The mean nearest-neighbour distance, product of resistivity and mean free path and Drude plasma energy listed here for 10 crystals of space group P-3m1 are calculated values (PBEsol, VASP). The mean atomic mass is not a calculated result but follows from the formula.

```
crystal   mean nearest-neighbour distance (Å)  resistivity × mean free path (×10⁻¹⁶ Ω m²)  mean atomic mass (u)  Drude plasma energy (eV)
Pd3Si2                                 2.4716                                        8.12                  75.1                     6.690
PtRu2                                  2.6365                                        5.62                 132.4                     6.620
IrMo                                   2.6663                                        7.03                 144.1                     6.467
NiAuSn2                                2.6238                                       10.34                 123.3                     6.398
NiRu                                   2.4898                                        5.46                  79.9                     6.018
Hf2CN                                  2.2725                                       13.79                  95.7                     4.576
HfTi                                   2.8871                                       14.11                 113.2                     3.618
Zr2TiC3                                2.2628                                       28.97                  44.4                     3.291
CaAl2Pb2                               2.8826                                       42.04                 101.7                     2.834
CaAl2Si2                               2.6015                                       49.76                  30.0                     2.373
```

In this table, a higher Drude plasma energy usually comes with a smaller product of resistivity and mean free path. The tendency fails for Pd3Si2 compared with NiRu. Its Drude plasma energy is higher (6.690 eV against 6.018 eV), but its product of resistivity and mean free path is larger (8.12 ×10⁻¹⁶ Ω m² against 5.46 ×10⁻¹⁶ Ω m²). No crystal in the table exceeds Pd3Si2 in Drude plasma energy (6.690 eV), and none falls below CaAl2Si2 (2.373 eV).